**Calculated elastic constant C11 and band gap for crystals that contain strontium**

Using PBEsol in VASP, we calculated the elastic constant C11 and band gap of 10 crystals that contain strontium, which the table below summarizes.

| crystal | structure | C11 (GPa) | band gap (eV) |
|---|---|---|---|
| BaSrZr2O6 | P4/mmm | 331 | 3.19 |
| Sr2HfSnO6 | P4/m | 260 | 3.51 |
| SrNiO2 | P4/mmm | 251 | 0.00 |
| SrPd2 | cubic Laves | 136 | 0.00 |
| BaSrF4 | R-3m | 103 | 6.69 |
| SrMgSe2 | P4/mmm | 93 | 0.89 |
| Sr2ZnP2 | I4/mmm | 79 | 0.30 |
| NaSrP | half-Heusler | 69 | 1.57 |
| SrAl2Te4 | I422 | 39 | 1.29 |
| Na4SrSe2I2 | P4/mmm | 25 | 2.08 |

Ordering the crystals by band gap does not produce a recognizable trend in the elastic constant C11.

These calculations do not establish that every listed crystal can be made. Some are known only on paper.